The shortest interatomic distance, density, band gap and volume per atom of 6 crystals of space group Cmc2_1, calculated at the PBEsol level with the unnamed code, are listed in the table.

```
crystal  shortest distance (Å)  density (g/cm³)  band gap (eV)  volume per atom (Å³)
MoP2                      2.16              6.1            0.0                  14.4
Bi2SiO5                   1.62              7.9            2.7                  13.8
Zn2SbN3                   1.97              6.4            0.2                  12.8
VZn2N3                    1.77              5.5            1.2                  11.3
AlHO2                     1.02              3.1            5.4                   7.9
B2O3                      1.38              3.1            8.4                   7.5
```

A larger shortest interatomic distance is generally accompanied by a smaller band gap, although the trend is not strict. This tendency is not followed by B2O3 and AlHO2. Although the shortest interatomic distance of B2O3 is larger (1.38 Å against 1.02 Å), its band gap of 8.4 eV is larger than the 5.4 eV of AlHO2. The mean band gap is 5.5 eV for the 3 members that contain oxygen and 0.5 eV for the remainder of the set.